Calculated formation energy, density, density of states near the Fermi level and mean nearest-neighbour distance of crystals that contain gallium

Below are 7 crystals that contain gallium with their formation energy, density, density of states near the Fermi level and mean nearest-neighbour distance. We computed them with r2SCAN, using the unnamed plane-wave code.

\begin{tabular}{lrrrr}
\hline
crystal & formation energy (eV/atom) & density (g/cm³) & DOS within 0.2 eV of the Fermi level (states/eV per atom) & mean nearest-neighbour distance (Å) \\
\hline
Ga3Rh (Cu3Au type) & -0.136 & 8.8 & 0.5 & 2.7490 \\
YGaPt2 (P6\_3/mmc) & -1.144 & 12.2 & 0.5 & 2.6999 \\
ScGaAu (P6\_3mc) & -0.807 & 9.4 & 0.5 & 2.6807 \\
Ga3InBBi5 (R3m) & 0.223 & 7.4 & 0.1 & 2.6637 \\
NaLiGa8 (C2/m) & -0.167 & 5.1 & 0.2 & 2.6428 \\
Li2Ga4PtRh (R-3m) & -0.614 & 8.8 & 0.3 & 2.5979 \\
GaCoCuAs (Pmn2\_1) & -0.067 & 8.0 & 0.4 & 2.3270 \\
\hline
\end{tabular}

The density and the density of states near the Fermi level mostly go together: a higher density usually means a higher density of states near the Fermi level. Ga3InBBi5 and NaLiGa8 break the trend. With 7.4 g/cm³, the density of Ga3InBBi5 is higher than the 5.1 g/cm³ of NaLiGa8. The density of states near the Fermi level of Ga3InBBi5 is lower, though: 0.1 states/eV per atom against 0.2 states/eV per atom. Some of these crystals exist only on paper. The calculations do not show whether they can all be made.